## Formation energy, shear modulus and elastic constant C44 of crystals that contain titanium

The formation energy, shear modulus and elastic constant C44 of 10 crystals that contain titanium were computed with SevenNet-0 in SevenNet. The table collects the results. The calculations say nothing about whether each of these crystals can be made. Some are known only on paper.

<table>
<tr><th>crystal</th><th>formation energy (eV/atom)</th><th>shear modulus (GPa)</th><th>C44 (GPa)</th></tr>
<tr><td>HfTiC2 (R3m)</td><td>-0.26</td><td>31</td><td>33</td></tr>
<tr><td>BaTiO3 (cubic perovskite)</td><td>-3.13</td><td>98</td><td>108</td></tr>
<tr><td>TiNbAl2Ru4 (P4/mmm)</td><td>-0.71</td><td>59</td><td>63</td></tr>
<tr><td>TiNbC2 (P4/mmm)</td><td>-0.75</td><td>134</td><td>100</td></tr>
<tr><td>TiNb3N4 (P-6m2)</td><td>-1.13</td><td>140</td><td>116</td></tr>
<tr><td>Ti3Co3Si2Ge (P-6)</td><td>-0.78</td><td>51</td><td>67</td></tr>
<tr><td>Sr2TiPbO6 (P4mm)</td><td>-2.41</td><td>44</td><td>43</td></tr>
<tr><td>TiPbTeO2 (P4/mmm)</td><td>-1.25</td><td>30</td><td>5</td></tr>
<tr><td>LaSc2TiO6 (P-3m1)</td><td>-3.21</td><td>37</td><td>62</td></tr>
<tr><td>Sr2TiN2Cl2 (I4/mmm)</td><td>-1.74</td><td>34</td><td>22</td></tr>
</table>

In this set, the formation energy does not follow the shear modulus in any clear way. The formation energy ranges from -3.21 eV/atom for LaSc2TiO6 to -0.26 eV/atom for HfTiC2.